**Exercise: density and minimum direct gap of crystals of space group R-3m**

This exercise uses calculated data for 10 crystals of space group R-3m. The table gives density and minimum direct gap, obtained with r2SCAN in VASP 6.6.1.

| crystal | density (g/cm³) | minimum direct gap (eV) |
|---|---|---|
| Sc5Al3N8 | 4.228 | 1.96 |
| Y2Sc3N5 | 4.993 | 1.10 |
| LuTaO4 | 10.546 | 3.40 |
| HfSn3S8 | 4.643 | 1.16 |
| ScAlCO | 3.562 | 1.47 |
| RhAgO2 | 8.467 | 0.36 |
| Si5PbN8 | 5.804 | 1.53 |
| YSc4N5 | 4.652 | 1.18 |
| ZnCdO2 | 7.625 | 0.53 |
| KGaO2 | 4.817 | 4.14 |

Of all the crystals, KGaO2 has the largest minimum direct gap, with 4.14 eV. At the other end stands RhAgO2, with 0.36 eV. Does the minimum direct gap follow the density? For these crystals, no clear pattern emerges.